# A table of maximum shift of a host atom, maximum gap near the Fermi level and defect formation energy for fluorine interstitials

Using the unnamed code with PBEsol, I calculated the maximum shift of a host atom, maximum gap near the Fermi level and defect formation energy of 13 fluorine interstitials, and these are the values.

| crystal | crystal structure | defect | max. shift of a host atom (Å) | max. gap near the Fermi level (eV) | defect formation energy (eV) |
|---|---|---|---|---|---|
| SiC | wurtzite | F interstitial, cell of 49 atoms | 0.10 | 2.2 | 1.85 |
| Si4SnC5 | Cm | F interstitial, cell of 31 atoms | 0.14 | 1.4 | 1.19 |
| Sc3AlO6 | R3 | F interstitial, cell of 41 atoms | 0.21 | 4.1 | 0.61 |
| AlP | wurtzite | F interstitial, cell of 37 atoms | 0.26 | 1.8 | -2.02 |
| AlGa5As3P3 | Pm | F interstitial, cell of 25 atoms | 0.30 | 1.1 | -2.04 |
| SnO2 | P4_2/mnm | F interstitial, cell of 25 atoms | 0.36 | 0.5 | 1.17 |
| HgTe | P3_221 | F interstitial, +2.25% biaxial strain in the (0001) plane, cell of 25 atoms | 0.40 | 0.4 | -1.53 |
| ZrVF6 | Fm-3m | F interstitial, cell of 33 atoms | 0.47 | 1.1 | -2.81 |
| C | diamond | F interstitial, cell of 55 atoms | 0.51 | 3.1 | 12.15 |
| K2TiF6 | P-3m1 | F interstitial, cell of 28 atoms | 0.67 | 3.8 | 0.91 |
| SiGeO4 | Cmmm | F interstitial, cell of 25 atoms | 0.80 | 1.6 | 3.67 |
| LaScFeBiO6 | R3 | F interstitial, cell of 31 atoms | 1.19 | 0.4 | -1.67 |
| RbKAl2F8 | Cmmm | F interstitial, cell of 25 atoms | 1.31 | 6.2 | 1.10 |

Of all entries, the F interstitial in RbKAl2F8 shows the largest maximum shift of a host atom, at 1.31 Å, while the smallest maximum shift of a host atom belongs to the F interstitial in SiC, at 0.10 Å. There is no clear pattern connecting the maximum gap near the Fermi level with the maximum shift of a host atom in these data. Averaged over the 3 crystals that contain fluorine, the maximum shift of a host atom is 0.82 Å, against 0.43 Å for the rest. I treat the defects as neutral and give their energies for exchange of atoms with the pure elements.